Crystals of space group I4_1/amd: volume per atom, band gap and density

For 10 crystals of space group I4_1/amd, the volume per atom, band gap and density were calculated with r2SCAN+D3(BJ)-ATM using the unnamed code, and the results are collected in the table below.

\begin{tabular}{lrrr}
\hline
crystal & volume per atom (Å³) & band gap (eV) & density (g/cm³) \\
\hline
HfSiO4 & 10.732 & 6.02 & 7.0 \\
ThSiO4 & 13.416 & 5.63 & 6.7 \\
ThCl4 & 27.239 & 4.20 & 4.6 \\
BiVO4 & 14.216 & 2.83 & 6.3 \\
TiO2 & 11.333 & 2.52 & 3.9 \\
BSbO4 & 8.937 & 2.48 & 6.1 \\
SnO2 & 13.528 & 2.38 & 6.2 \\
Sc2O & 15.343 & 0.00 & 3.8 \\
Sc2N & 15.806 & 0.00 & 3.6 \\
Sc2C & 17.202 & 0.00 & 3.3 \\
\hline
\end{tabular}

The highest density in the table belongs to HfSiO4, at 7.0 g/cm³, while the lowest is that of Sc2C, at 3.3 g/cm³. As a general tendency, rather than a rule, the crystals with a larger band gap are also those with a higher density. Compared with SnO2, ThCl4 has the larger band gap (4.20 eV against 2.38 eV) and nevertheless the lower density (4.6 g/cm³ against 6.2 g/cm³), contrary to the tendency. The mean density is 3.6 g/cm³ for the 3 crystals that contain scandium and 5.8 g/cm³ for those that do not.